Comparison of crystals that contain aluminium by calculated band gap and effective hole mass

Listed below are the band gap and effective hole mass of 12 crystals that contain aluminium, as calculated with PBE in CP2K. Prior to these calculations, the structures were relaxed with PBEsol. It should be kept in mind that the mean atomic mass follows from the formula and is not a calculated result. It is generally found that PBE gives band gaps smaller than those measured.

\begin{tabular}{lrrrr}
\hline
crystal & structure & mean atomic mass (u) & band gap (eV) & hole mass (mₑ) \\
\hline
YScAl2O6 & P2\_1/c & 28.4 & 3.31 & 1.196 \\
La3YAl4O12 & Im-3m & 40.3 & 3.22 & 0.821 \\
BaHfAl2O6 & P2\_1/m & 46.6 & 2.37 & 1.462 \\
BaZrAl2O6 & P2\_1/m & 37.9 & 2.27 & 1.475 \\
Al2InN3 & Cc & 35.1 & 2.10 & 0.727 \\
Al3GaIn2N6 & P1 & 38.7 & 2.07 & 0.545 \\
ScAlInN3 & Imm2 & 38.1 & 1.91 & 0.521 \\
Al2In3P5 & Imm2 & 55.3 & 1.50 & 0.245 \\
Al7InN8 & P3m1 & 26.0 & 1.49 & 0.795 \\
AlGaInAs3 & Cm & 72.7 & 0.55 & 0.098 \\
Al3GaSbAs3 & Ima2 & 62.1 & 0.53 & 0.190 \\
Al6Sb3As2P & P3m1 & 59.0 & 0.49 & 0.263 \\
\hline
\end{tabular}

A broad positive relation between effective hole mass and band gap is seen: the crystals with a larger effective hole mass mostly show a larger band gap. An exception to this tendency is provided by BaZrAl2O6 and YScAl2O6: BaZrAl2O6 has the larger effective hole mass of the two (1.475 mₑ against 1.196 mₑ), yet its band gap (2.27 eV) is smaller than that of YScAl2O6 (3.31 eV). When the table is divided into the 3 crystals that contain arsenic and the others, mean band gaps of 0.52 eV and 2.25 eV are found, respectively.